Below you'll find mean nearest-neighbour distance, density, elastic constant C13 and formation energy of 11 crystals of three elements, as calculated with PET-OMat-S in UPET.

```
crystal,mean nearest-neighbour distance (Å),density (g/cm³),C13 (GPa),formation energy (eV/atom)
SiSn2Pb5 (P3m1),2.877,7.0,24.8,0.295
Au3Pd4Sn2 (P-3m1),2.714,11.1,78.2,-0.046
GaAuSn (I4mm),2.900,10.0,56.1,-0.062
Mn2CoNi (P4/mmm),2.493,7.8,132.6,-0.065
MnFePd2 (I-4m2),2.680,9.3,87.0,-0.081
Mg2In3Ag3 (P-6m2),2.990,7.1,45.9,-0.101
ScIn2N3 (P-3m1),2.309,7.0,89.2,-0.465
LiInTe2 (P3m1),2.837,5.1,16.0,-0.518
CaZnTe2 (R-3m),2.998,5.3,29.4,-0.829
MgZn3Se4 (P3m1),2.495,4.6,30.4,-0.837
Nb3AlN4 (P-6m2),2.194,7.1,119.0,-1.033
```

- Mn2CoNi has the highest elastic constant C13 here (132.6 GPa), and LiInTe2 the lowest (16.0 GPa).
- Mostly, the crystals with a larger mean nearest-neighbour distance show a lower elastic constant C13.
- Mg2In3Ag3 goes against this: its mean nearest-neighbour distance is larger than that of LiInTe2 (2.990 Å against 2.837 Å), yet its elastic constant C13 is higher, 45.9 GPa against 16.0 GPa.
- The mean nearest-neighbour distance of Mn2CoNi (2.493 Å) is close to that of MgZn3Se4 (2.495 Å). Their elastic constant C13, however, is 132.6 GPa and 30.4 GPa respectively.